# Computed defect formation energy and density of states near the Fermi level for a set of titanium interstitials in crystals that contain selenium

The table lists the defect formation energy and density of states near the Fermi level of 6 titanium interstitials in crystals that contain selenium, calculated with PBE+D3(BJ) in VASP 6.6.1.

```
crystal     crystal structure                             defect  defect formation energy (eV)  DOS within 0.4 eV of the Fermi level (states/eV per atom)
TiTaSe4                 P-6m2  Ti interstitial, cell of 25 atoms                          -2.5                                                       0.61
HfTiSe2S2                P2/m  Ti interstitial, cell of 25 atoms                          -2.0                                                       0.44
TiSe2               CdI2 type  Ti interstitial, cell of 28 atoms                          -1.9                                                       0.46
ZrTiSe4                  P2/m  Ti interstitial, cell of 25 atoms                          -1.9                                                       0.45
TiSnSe4                 P-3m1  Ti interstitial, cell of 25 atoms                          -1.9                                                       0.43
TiPtTe2Se2                 Pm  Ti interstitial, cell of 25 atoms                          -0.8                                                       0.39
```

The tendency is clear but not strict: a higher defect formation energy usually means a lower density of states near the Fermi level. Compare the Ti interstitial in TiSe2 with the Ti interstitial in HfTiSe2S2: defect formation energy -1.9 eV against -2.0 eV, density of states near the Fermi level 0.46 states/eV per atom against 0.44 states/eV per atom. The defect formation energy of the Ti interstitial in TiSe2 is higher, yet its density of states near the Fermi level is higher.

Only neutral defects are considered, and atoms are taken from or given to the pure elements.